## Crystals of space group P4mm that contain lead: calculated maximum atomic spin moment and lattice parameter c

The following table gives calculated values of maximum atomic spin moment and lattice parameter c for 9 crystals of space group P4mm that contain lead. The calculations were carried out in VASP at the PBEsol level.

```
crystal	max. spin moment of an atom (μB)	c (Å)
TiVCu3Pb3	1.95	7.304
CdFeIrPb	2.60	6.712
FeNiHgPb	2.63	6.547
CdFeNiPb	2.57	6.485
ZnFeNiPb	2.59	6.474
CdFePtPb	2.68	6.407
CdFeCoPb	2.59	6.405
Mn2Cu2PbAs	3.69	6.277
MnCdFePb	3.51	5.962
```

A general tendency emerges from the data, in that a smaller lattice parameter c is usually found in crystals with a larger maximum atomic spin moment. An exception to the trend appears when FeNiHgPb is compared with CdFeCoPb. The maximum atomic spin moment of FeNiHgPb, 2.63 μB, is larger than that of CdFeCoPb, 2.59 μB, and still its lattice parameter c is larger, 6.547 Å against 6.405 Å. Of all the crystals listed, Mn2Cu2PbAs shows the largest maximum atomic spin moment (3.69 μB) and TiVCu3Pb3 the smallest (1.95 μB).